## Results for crystals that contain zinc (elastic constant C44 and volume per atom)

For this table I ran UPET with PET-OMAD-S on 7 crystals that contain zinc and took their elastic constant C44 and volume per atom from the output.

| crystal | structure | C44 (GPa) | volume per atom (Å³) |
|---|---|---|---|
| LiZnP | half-Heusler | 59.57 | 15.197 |
| Sc2ZnCuSi4 | P-4m2 | 85.17 | 15.210 |
| Ta2ZnMo | Heusler | 76.58 | 16.090 |
| Zn2CdHg3Se3S3 | P31m | 15.27 | 24.670 |
| Mg3ZnSe4 | R-3m | 38.34 | 19.754 |
| ZnHg5Te6 | P31m | 11.74 | 33.393 |
| ZnSiAs2 | I-42d | 57.77 | 21.387 |

Of all the crystals here, Sc2ZnCuSi4 has the highest elastic constant C44, 85.17 GPa, and ZnHg5Te6 the lowest elastic constant C44, 11.74 GPa. I see a general trend: a higher elastic constant C44 usually comes with a smaller volume per atom. An exception I noticed is Sc2ZnCuSi4: its elastic constant C44 of 85.17 GPa is above the 59.57 GPa of LiZnP, but its volume per atom, 15.210 Å³, is larger than the 15.197 Å³ I get for LiZnP.